## Worked example with films with (110) faces and their ionisation energy and electron affinity

Each row of the table below is one of 8 films with (110) faces. The columns give the ionisation energy and electron affinity, which we calculated with PBE in Quantum ESPRESSO.

| crystal | crystal structure | film | ionisation energy (eV) | electron affinity (eV) |
|---|---|---|---|---|
| Cs2PbCl6(110) | Fm-3m | 11.5 Å | 7.253 | 5.9 |
| SnS(110) | Pnma | 7.6 Å | 5.152 | 4.1 |
| YScInN3(110) | I4mm | 4.7 Å | 3.587 | 3.1 |
| Al3PN2(110) | Cmc2_1 | 5.0 Å | 5.854 | 3.9 |
| GaCuSe2(110) | I-42d | 8.1 Å | 5.120 | 4.1 |
| Sc2AlN3(110) | I4/mmm | 6.6 Å | 3.620 | 2.7 |
| ZnGeP2(110) | I-42d | 5.8 Å | 5.409 | 5.1 |
| GaInN2(110) | I-42d | 6.8 Å | 5.386 | 4.6 |

Of all the crystals, Cs2PbCl6(110) had the largest electron affinity (5.9 eV), while Sc2AlN3(110) had the smallest (2.7 eV). Next we compared the electron affinity with the ionisation energy. Crystals with a larger electron affinity mostly had a higher ionisation energy as well, though not in every case. Not all crystals followed this. Compared with Al3PN2(110), GaInN2(110) had a larger electron affinity, 4.6 eV against 3.9 eV, and still a lower ionisation energy, 5.386 eV against 5.854 eV. Averaged over the 4 crystals that contain nitrogen, the electron affinity was 3.6 eV. Averaged over the others, it was 4.8 eV.